A table of minimum direct gaps for crystals of three elements

For 6 crystals of three elements, the minimum direct gaps were calculated with GLLB-SC in GPAW 26.7.0, and the table gathers the results. All geometries had first been relaxed with PBEsol, a different method from the one used here. Unlike the other columns, the mean atomic mass comes straight from the formula rather than from the calculations.

\begin{tabular}{lrr}
\hline
crystal & mean atomic mass (u) & minimum direct gap (eV) \\
\hline
NaTaO3 (Pnma) & 50.39 & 5.1 \\
CdPtF6 (R-3) & 52.68 & 3.9 \\
AlIn2As3 (I-4m2) & 80.23 & 1.0 \\
Hf2SN2 (P-3m1) & 83.41 & 3.1 \\
Hg6Si2O7 (C2/m) & 91.45 & 2.6 \\
RbAuTe (Pmma) & 136.68 & 2.3 \\
\hline
\end{tabular}

Where the minimum direct gap is larger, the mean atomic mass is usually lower. Hg6Si2O7 and AlIn2As3 do not fit the pattern. The minimum direct gap of Hg6Si2O7, 2.6 eV, is larger than that of AlIn2As3, 1.0 eV, but its mean atomic mass is higher: 91.45 u versus 80.23 u.